A look at distance to the site's neighbours and change in volume per atom in bismuth-doped crystals

What follows are the calculated distance to the site's neighbours and change in volume per atom of 13 bismuth-doped crystals. The method was r2SCAN, and the program was the unnamed code.

| crystal | crystal structure | defect | mean distance to neighbours (Å) | change in volume (%) |
|---|---|---|---|---|
| W2B | I4/mcm | Bi-doped, cell of 24 atoms | 2.86 | 2.53 |
| Mg2Cd3Te3Se2 | Cm | Bi-doped, cell of 30 atoms | 2.85 | 0.26 |
| SnP | rock salt | Bi-doped, cell of 32 atoms | 2.84 | 1.03 |
| Ge | diamond | Bi-doped, cell of 32 atoms | 2.72 | 3.14 |
| Cu2ZnSnSe4 | I-42m | Bi-doped, cell of 32 atoms | 2.68 | 1.75 |
| ZnS | P6_3mc | Bi-doped, cell of 32 atoms | 2.59 | 3.09 |
| ZrCo6Ge6 | P6/mmm | Bi-doped, cell of 39 atoms | 2.55 | 2.37 |
| CdO | rock salt | Bi-doped, cell of 32 atoms | 2.39 | 2.61 |
| MgZnGe2O6 | R3 | Bi-doped, cell of 40 atoms | 2.23 | 5.43 |
| SiB3 | Imma | Bi-doped, cell of 64 atoms | 2.21 | 2.23 |
| SrZrO3 | Pnma | Bi-doped, cell of 40 atoms | 2.20 | 1.43 |
| HfO2 | P4_2/nmc | Bi-doped, cell of 48 atoms | 2.17 | 1.52 |
| Ta2O5 | C2/c | Bi-doped, cell of 28 atoms | 2.09 | 1.47 |

For this set of crystals, the distance to the site's neighbours does not track the change in volume per atom.